For 11 crystals that contain tellurium, the volume per atom and band gap were calculated with r2SCAN, using VASP 6.6.1, and the results are collected in the following table. The mean atomic mass is included for reference. It is derived from the formula, not from the calculations.

| crystal | volume per atom (Å³) | band gap (eV) | mean atomic mass (u) |
|---|---|---|---|
| SnTe2O6 (Pa-3) | 17.095 | 4.301 | 52.2 |
| Sc4Zr2VTe2 (Amm2) | 22.498 | 0.000 | 74.3 |
| Zn2TeSe (Pm) | 25.530 | 1.497 | 84.3 |
| ScZr5GaTe2 (Amm2) | 21.830 | 0.000 | 91.8 |
| CdCu2SiTe4 (Aem2) | 28.092 | 0.510 | 97.2 |
| MgCdTe2 (P4/mmm) | 27.363 | 0.000 | 98.0 |
| Zn4Hg2TeSe5 (P3m1) | 25.848 | 0.000 | 98.8 |
| ZnCd3Te2Se2 (Amm2) | 30.308 | 0.900 | 102.0 |
| Cs8TeSeS2 (C2/m) | 50.100 | 2.182 | 111.2 |
| Nb3Te4 (P6_3/m) | 26.423 | 0.000 | 112.7 |
| Pb3Te2Se (C2/m) | 33.009 | 0.914 | 159.3 |

A tendency can be seen in the table: a larger volume per atom mostly comes with a higher mean atomic mass. An exception is CdCu2SiTe4. Its volume per atom of 28.092 Å³ exceeds the 25.848 Å³ of Zn4Hg2TeSe5, but its mean atomic mass, 97.2 u, is lower than that of Zn4Hg2TeSe5, 98.8 u.

Averaged over the 5 crystals that contain selenium, the volume per atom is 32.959 Å³. For the remaining crystals the mean is 23.883 Å³. The volume per atom ranges from 17.095 Å³ for SnTe2O6 to 50.100 Å³ for Cs8TeSeS2.